This table lists the Poisson's ratio, volume per atom and elastic constant C12 of 10 crystals that contain zinc, which I calculated with MACE-MPA-0 in MACE 0.3.16.

\begin{tabular}{lrrr}
\hline
crystal & Poisson's ratio & volume per atom (Å³) & C12 (GPa) \\
\hline
ZnCuRh4O8 (F-43m) & 0.38 & 11.5 & 140 \\
MgTiZnSnO6 (R3) & 0.31 & 11.3 & 103 \\
Mg3ZnSn2O8 (R-3m) & 0.31 & 11.7 & 103 \\
Zn3SiO5 (P4/nmm) & 0.34 & 11.0 & 102 \\
LaZnPt2 (P6\_3/mmc) & 0.36 & 19.4 & 100 \\
ZnInCdPt (P4mm) & 0.38 & 18.8 & 76 \\
Zn2Ni5Cu (I4/mmm) & 0.32 & 11.6 & 65 \\
ZnS (zinc blende) & 0.31 & 20.2 & 60 \\
HfZnCu2Se4 (I-42m) & 0.38 & 23.7 & 53 \\
K4ZnAsP (R3m) & 0.28 & 35.7 & 8 \\
\hline
\end{tabular}

Knowing the elastic constant C12 of a crystal in this table tells little about its Poisson's ratio. The mean Poisson's ratio comes to 0.36 over the 3 crystals that contain copper, and to 0.33 over all others.

These results do not establish that all of the crystals can be produced. Some of them have so far only been described on paper.